Below are the energy above the bulk and band gap of 13 sheets that contain selenium, all calculated with PBE+D3(BJ) in Quantum ESPRESSO 7.5.

```json
[
  {"crystal": "ZnPbSe2", "form": "4 layers", "energy above the bulk (J/m²)": 0.35, "band gap (eV)": 0.6},
  {"crystal": "Bi2Sb2Se3S3", "form": "2 layers", "energy above the bulk (J/m²)": 0.41, "band gap (eV)": 0.4},
  {"crystal": "Bi2Sb2TeSe3S2", "form": "single layer", "energy above the bulk (J/m²)": 0.41, "band gap (eV)": 0.6},
  {"crystal": "GaSe", "form": "single layer", "energy above the bulk (J/m²)": 0.30, "band gap (eV)": 2.0},
  {"crystal": "Bi3Se4", "form": "2 layers", "energy above the bulk (J/m²)": 0.41, "band gap (eV)": 0.0},
  {"crystal": "SiSeS", "form": "single layer", "energy above the bulk (J/m²)": 0.37, "band gap (eV)": 0.6},
  {"crystal": "Mg2SiSe6S", "form": "single layer", "energy above the bulk (J/m²)": 0.34, "band gap (eV)": 0.8},
  {"crystal": "Sb4Te5Se", "form": "single layer", "energy above the bulk (J/m²)": 0.46, "band gap (eV)": 0.6},
  {"crystal": "Ge2SnSe3S3", "form": "2 layers", "energy above the bulk (J/m²)": 0.37, "band gap (eV)": 0.2},
  {"crystal": "GaIn3Se3S", "form": "2 layers", "energy above the bulk (J/m²)": 0.32, "band gap (eV)": 1.1},
  {"crystal": "GaSbTeSe2", "form": "3 layers", "energy above the bulk (J/m²)": 0.52, "band gap (eV)": 0.0},
  {"crystal": "GeSnSe4", "form": "3 layers", "energy above the bulk (J/m²)": 0.39, "band gap (eV)": 0.0},
  {"crystal": "Ga3InSe4", "form": "single layer", "energy above the bulk (J/m²)": 0.30, "band gap (eV)": 1.8}
]
```

Taking the 4 crystals that contain gallium, the mean band gap is 1.2 eV, against 0.4 eV for the rest. Crystals with a higher energy above the bulk mostly have a smaller band gap, though not in every case. Sb4Te5Se doesn't follow this. Its energy above the bulk is higher than that of GeSnSe4 (0.46 J/m² against 0.39 J/m²), yet its band gap, 0.6 eV, is larger than the 0.0 eV of GeSnSe4.